**Results: elastic constant C12 and minimum optical phonon frequency of crystals with the wurtzite structure that contain nitrogen**

The values of elastic constant C12 and minimum optical phonon frequency shown here for 6 crystals with the wurtzite structure that contain nitrogen come from r2SCAN calculations carried out in VASP 6.6.1.

```
crystal  C12 (GPa)  min. optical phonon at Γ (cm⁻¹)
AcN             85                             65.5
LaN            102                             95.0
BN             134                            485.8
AlN            140                            249.9
VN             167                            125.2
TaN            173                             86.4
```

Across these crystals, the minimum optical phonon frequency and the elastic constant C12 do not appear to be related in any obvious way. The minimum optical phonon frequency ranges from 65.5 cm⁻¹ for AcN up to 485.8 cm⁻¹ for BN.